# Computed density, lattice parameter a and band gap of crystals of space group P-3m1 that contain sulfur

The values in this table are density, lattice parameter a and band gap for 7 crystals of space group P-3m1 that contain sulfur, calculated in Quantum ESPRESSO 7.5 at the rev-vdW-DF2 level.

| crystal | density (g/cm³) | a (Å) | band gap (eV) |
|---|---|---|---|
| GeAs4Te6S | 6.032 | 4.0438 | 0.349 |
| BS | 2.564 | 3.0556 | 2.035 |
| Sb2S3 | 4.528 | 3.9105 | 0.398 |
| TaSn2S6 | 5.198 | 3.5750 | 0.000 |
| Al2SeS | 2.911 | 3.6697 | 1.260 |
| Ga2SeS | 4.452 | 3.6960 | 1.029 |
| In2SeS | 4.985 | 3.9727 | 0.420 |

BS has the largest band gap, at 2.035 eV, while TaSn2S6 has the smallest, at 0.000 eV. In most cases, a crystal whose density is higher has a band gap that is smaller. GeAs4Te6S and TaSn2S6 are a case where the trend breaks. Although GeAs4Te6S has the higher density, at 6.032 g/cm³ versus 5.198 g/cm³, its band gap is larger, at 0.349 eV versus 0.000 eV. In Al2SeS 1.260 eV, Ga2SeS 1.029 eV, In2SeS 0.420 eV, where only one element moves down its group, the band gap goes down at each step.